Minimum direct gaps of crystals that contain silicon

For this exercise we computed the minimum direct gaps of 8 crystals that contain silicon with RPBE, using Quantum ESPRESSO 7.5, and collected the results in the following table. The crystal structures used here had been relaxed beforehand with PBEsol. The column with the mean atomic mass is derived from the formula and does not come from the calculations.

| crystal | structure | minimum direct gap (eV) | mean atomic mass (u) |
|---|---|---|---|
| SiGe | Imm2 | 0.515 | 50.4 |
| ZnSiO3 | Cm | 1.243 | 28.3 |
| Ge2SiN4 | spinel | 1.871 | 32.8 |
| Mg2Si | antifluorite | 2.025 | 25.6 |
| SiO2 | fluorite | 2.214 | 20.0 |
| Si3Ge3N8 | P-6 | 3.388 | 29.6 |
| SiO2 | P4_12_12 | 5.834 | 20.0 |
| SiO2 | P6_222 | 6.094 | 20.0 |

Of all the crystals here, SiO2 (P6_222) has the largest minimum direct gap (6.094 eV), while SiGe has the smallest (0.515 eV). As a rule, though not without exceptions, the crystals whose minimum direct gap is larger are those whose mean atomic mass is lower.

Contrary to this tendency, Si3Ge3N8 has a larger minimum direct gap than Mg2Si (3.388 eV against 2.025 eV), while its mean atomic mass is higher (29.6 u against 25.6 u). For the 4 crystals in the table that contain oxygen, the minimum direct gap averages 3.846 eV. The other crystals have a mean minimum direct gap of 1.950 eV.